We consider 16 films that contain oxygen. Their minimum direct gap and electron affinity were computed in GPAW 26.7.0 at the PBE0@PBE level and are listed below. The geometries were not relaxed with the same method. They had been relaxed with r2SCAN in advance.

```json
[
  {"crystal": "BaZrO3(100)", "crystal structure": "I4/mcm", "film": "11.9 Å", "minimum direct gap (eV)": 6.16, "electron affinity (eV)": 1.385},
  {"crystal": "Cd2Sn3O8(110)", "crystal structure": "C2/m", "film": "10.9 Å", "minimum direct gap (eV)": 3.36, "electron affinity (eV)": 5.110},
  {"crystal": "NaIO4(001)", "crystal structure": "I4_1/a", "film": "14.7 Å", "minimum direct gap (eV)": 5.01, "electron affinity (eV)": 4.943},
  {"crystal": "LaSO(110)", "crystal structure": "Cmce", "film": "10.9 Å", "minimum direct gap (eV)": 3.71, "electron affinity (eV)": 0.969},
  {"crystal": "Al2Si2O7(001)", "crystal structure": "C2/c", "film": "13.2 Å", "minimum direct gap (eV)": 7.19, "electron affinity (eV)": 1.131},
  {"crystal": "ZnO(110)", "crystal structure": "zinc blende", "film": "6.4 Å", "minimum direct gap (eV)": 3.76, "electron affinity (eV)": 4.083},
  {"crystal": "Y2O3(010)", "crystal structure": "Pccn", "film": "12.1 Å", "minimum direct gap (eV)": 4.68, "electron affinity (eV)": 1.239},
  {"crystal": "LaTaO4(010)", "crystal structure": "P2/c", "film": "5.7 Å", "minimum direct gap (eV)": 7.08, "electron affinity (eV)": 1.242},
  {"crystal": "TaNO(001)", "crystal structure": "C2/m", "film": "6.4 Å", "minimum direct gap (eV)": 4.01, "electron affinity (eV)": 3.193},
  {"crystal": "Ge2N2O(110)", "crystal structure": "Cmc2_1", "film": "9.8 Å", "minimum direct gap (eV)": 4.39, "electron affinity (eV)": 3.632},
  {"crystal": "NaNbO3(11-20)", "crystal structure": "R3c", "film": "8.2 Å", "minimum direct gap (eV)": 5.56, "electron affinity (eV)": 3.237},
  {"crystal": "HfSnO4(110)", "crystal structure": "I4_1md", "film": "4.8 Å", "minimum direct gap (eV)": 4.84, "electron affinity (eV)": 4.570},
  {"crystal": "Cs2O(11-20)", "crystal structure": "R-3m", "film": "12.4 Å", "minimum direct gap (eV)": 2.84, "electron affinity (eV)": 0.874},
  {"crystal": "Ba2YTaO6(110)", "crystal structure": "Fm-3m", "film": "6.0 Å", "minimum direct gap (eV)": 4.34, "electron affinity (eV)": 2.195},
  {"crystal": "YNbO4(001)", "crystal structure": "P2/c", "film": "5.3 Å", "minimum direct gap (eV)": 6.79, "electron affinity (eV)": 2.040},
  {"crystal": "La2SO2(10-11)", "crystal structure": "P-3m1", "film": "9.3 Å", "minimum direct gap (eV)": 5.28, "electron affinity (eV)": 0.855}
]
```

- Here the minimum direct gap does not follow the electron affinity in any clear way.
- Compare Y2O3(010) and LaTaO4(010). Their electron affinity is nearly the same, 1.239 eV and 1.242 eV. Their minimum direct gap, however, differs clearly: 4.68 eV and 7.08 eV.
- Among these crystals, the minimum direct gap of Al2Si2O7(001) is largest, namely 7.19 eV. That of Cs2O(11-20) is smallest, namely 2.84 eV.